### Minimum direct gaps for crystals of two elements

I calculated the minimum direct gaps for 8 crystals of two elements with optB88-vdW, using SIESTA, and list the results below. The geometries come from a prior relaxation with PBE+D3(BJ). The mean atomic mass is not a calculated result but follows directly from the formula.

```
crystal  structure  minimum direct gap (eV)  mean atomic mass (u)
V2O5        P2_1/m                    1.766                 25.98
V2O5          Pmmn                    2.018                 25.98
GaS       P6_3/mmc                    1.569                 50.89
SnS2     CdI2 type                    1.603                 60.94
SnO         Cmc2_1                    1.584                 67.35
HfS3        P2_1/m                    1.146                 68.67
WSe2      P6_3/mmc                    1.586                113.93
BiI           C2/m                    0.623                167.94
```

As a rule, a larger minimum direct gap goes with a lower mean atomic mass here, with some exceptions. WSe2 and GaS go against this: WSe2 has the larger minimum direct gap of the two (1.586 eV against 1.569 eV), yet its mean atomic mass is higher (113.93 u against 50.89 u). Of all entries, V2O5 (Pmmn) shows the largest minimum direct gap (2.018 eV) and BiI the smallest (0.623 eV).